**Table of bulk modulus and longitudinal speed of sound for crystals of four elements**

The following table gives bulk modulus and longitudinal speed of sound for 13 crystals of four elements, as calculated by UPET 0.3.1 at the PET-OMat-S level. The column for mean atomic mass is computed from the formula alone.

<table>
<tr><th>crystal</th><th>structure</th><th>bulk modulus (GPa)</th><th>longitudinal speed of sound (km/s)</th><th>mean atomic mass (u)</th></tr>
<tr><td>Nb2V3WC3</td><td>R3</td><td>224</td><td>6.5</td><td>62</td></tr>
<tr><td>Y2MgP2Br2</td><td>R3m</td><td>34</td><td>3.8</td><td>61</td></tr>
<tr><td>TiTaNb2C4</td><td>P2/m</td><td>284</td><td>7.7</td><td>58</td></tr>
<tr><td>Ta2Mo2Si7Ge</td><td>Imm2</td><td>182</td><td>6.8</td><td>69</td></tr>
<tr><td>VCoPt2Si4</td><td>Pm</td><td>166</td><td>5.3</td><td>77</td></tr>
<tr><td>WSiGe2O8</td><td>C2</td><td>10</td><td>2.9</td><td>40</td></tr>
<tr><td>MnAlInNi</td><td>P4mm</td><td>104</td><td>5.0</td><td>64</td></tr>
<tr><td>MnCr3AlGa</td><td>P4mm</td><td>153</td><td>6.4</td><td>51</td></tr>
<tr><td>Ga2In3Sb4As</td><td>Imm2</td><td>41</td><td>3.6</td><td>105</td></tr>
<tr><td>ReW2S6O3</td><td>Cmmm</td><td>92</td><td>5.9</td><td>66</td></tr>
<tr><td>SiGePbC</td><td>R3m</td><td>71</td><td>4.3</td><td>80</td></tr>
<tr><td>Sc2AgAsSe2</td><td>I-4m2</td><td>48</td><td>3.7</td><td>72</td></tr>
<tr><td>Ta2NbVSe8</td><td>P-1</td><td>55</td><td>4.1</td><td>95</td></tr>
</table>

The highest longitudinal speed of sound in the table is that of TiTaNb2C4 (7.7 km/s), the lowest that of WSiGe2O8 (2.9 km/s). Longitudinal speed of sound and bulk modulus tend to rise together across the table. One exception: longitudinal speed of sound is 3.8 km/s for Y2MgP2Br2 and 3.6 km/s for Ga2In3Sb4As, while bulk modulus is 34 GPa for Y2MgP2Br2 and 41 GPa for Ga2In3Sb4As, so the bulk modulus of Y2MgP2Br2 is lower despite its higher longitudinal speed of sound. Crystals that contain tantalum (3 entries) have a mean longitudinal speed of sound of 6.2 km/s, the others one of 4.7 km/s.